Values of minimum optical phonon frequency and shear modulus were computed with PET-OMAD-S+D3(BJ) in UPET for 8 crystals of three elements. They are listed below.

| crystal | structure | min. optical phonon at Γ (cm⁻¹) | shear modulus (GPa) |
|---|---|---|---|
| Mg3Te2S | P3m1 | 27.7 | 12 |
| Bi2TeSe | P3m1 | 23.6 | 19 |
| NaLiCl2 | P4/mmm | 84.8 | 21 |
| Al3In2As5 | Imm2 | 44.2 | 30 |
| Al3In2P5 | Imm2 | 55.1 | 36 |
| WPBr | R3m | 166.4 | 42 |
| MoTeSe | Cm | 32.4 | 43 |
| W4TeS7 | P3m1 | 21.2 | 52 |

The values show no clear connection between minimum optical phonon frequency and shear modulus. With 166.4 cm⁻¹, WPBr has the highest minimum optical phonon frequency in the table, while W4TeS7 has the lowest, 21.2 cm⁻¹.